For each of 7 crystals that contain oxygen, the minimum optical phonon frequency, maximum zone-centre phonon frequency without LO shift and mean nearest-neighbour distance given in the table were obtained from SevenNet-l3i5 calculations carried out with SevenNet 0.13.0.

```
crystal                min. optical phonon at Γ (cm⁻¹)  max. phonon at Γ, no LO shift (cm⁻¹)  mean nearest-neighbour distance (Å)
PbTiO3 (Amm2)                                     63.9                                587.78                               1.9864
MoGeH2O6 (R-3)                                 -1537.6                               1280.26                               1.5589
KTa2HO6 (R3)                                   -1476.1                               1191.29                               1.8705
ScZnInO4 (R3m)                                    78.6                                585.72                               2.0540
Li4Ti2SiSnO10 (P-4m2)                            -95.3                                876.31                               1.8428
Ba2TiTaO6 (Fm-3m)                                110.1                                660.90                               2.2086
Al2CuHgO4 (P-6m2)                                 30.5                                730.25                               1.9603
```

On the whole, a higher minimum optical phonon frequency is accompanied by a larger mean nearest-neighbour distance. An exception is Li4Ti2SiSnO10. Its minimum optical phonon frequency (-95.3 cm⁻¹) is higher than that of KTa2HO6 (-1476.1 cm⁻¹), yet its mean nearest-neighbour distance, 1.8428 Å, is smaller than the 1.8705 Å of KTa2HO6.

With a minimum optical phonon frequency of 110.1 cm⁻¹, Ba2TiTaO6 stands at the top of the set. MoGeH2O6 stands at the bottom, with -1537.6 cm⁻¹. Of the crystals in the table, 3 contain titanium. Their minimum optical phonon frequency averages 26.2 cm⁻¹, against -726.1 cm⁻¹ for the others. Where a phonon frequency in the table is listed as negative, it stands for an imaginary frequency, and the structure is accordingly not stable in this form. Whether all of these crystals can actually be made is not shown by calculations of this kind, and some of them exist only on paper.